SevenNet 0.13.0 was used to compute the mean nearest-neighbour distance and maximum zone-centre phonon frequency without LO shift of 7 crystals of three elements with SevenNet-0. The table collects the results.

```
crystal  structure  mean nearest-neighbour distance (Å)  max. phonon at Γ, no LO shift (cm⁻¹)
LiAuF6         R-3                                1.966                                   572
NiRuGe      P4/nmm                                2.401                                   287
CeLuSn6     P4/mmm                                3.271                                    80
TiWC          P3m1                                2.110                                   630
YInN2         C2/m                                2.374                                   547
ZrHfO4       P-4m2                                2.080                                   630
GaCuSe2      I-42d                                2.439                                   217
```

As a rule, the mean nearest-neighbour distance goes down as the maximum zone-centre phonon frequency without LO shift goes up. It is a tendency, not a law. TiWC and LiAuF6 go against the trend. The maximum zone-centre phonon frequency without LO shift is 630 cm⁻¹ for TiWC and 572 cm⁻¹ for LiAuF6. But the mean nearest-neighbour distance is 2.110 Å for TiWC and 1.966 Å for LiAuF6, so it is larger for TiWC.